The table below lists the minimum direct gap and effective electron mass of 10 crystals that contain cadmium, all of which were calculated with r2SCAN+D3(BJ) in VASP 6.6.1.

| crystal | structure | minimum direct gap (eV) | electron mass (mₑ) |
|---|---|---|---|
| BeCd5Se3S3 | P3m1 | 1.260 | 0.152 |
| Cd5PbSe3S3 | P3m1 | 1.373 | 0.254 |
| MgCd2SnO4 | Amm2 | 0.853 | 0.378 |
| ZnCdSn2O4 | P4mm | 1.361 | 0.393 |
| K2CdI2F2 | P4/mmm | 3.255 | 0.396 |
| MgCd2Cl6 | P-31m | 4.568 | 0.413 |
| CdSnO2 | P4/nmm | 1.333 | 0.463 |
| CdI2 | P6_3mc | 2.794 | 0.469 |
| K2CdCl2F2 | P4/mmm | 4.788 | 0.498 |
| Li2MgCdF6 | P4/mmm | 5.814 | 0.604 |

The minimum direct gap and the effective electron mass broadly rise together: crystals whose minimum direct gap is larger usually also have a larger effective electron mass. An exception to the trend appears when Cd5PbSe3S3 is compared with CdSnO2. The minimum direct gap of Cd5PbSe3S3, 1.373 eV, is larger than that of CdSnO2, 1.333 eV, and still its effective electron mass is smaller, 0.254 mₑ against 0.463 mₑ. For the 3 crystals that contain fluorine, the mean minimum direct gap is 4.619 eV, and for all other crystals in the table it is 1.935 eV.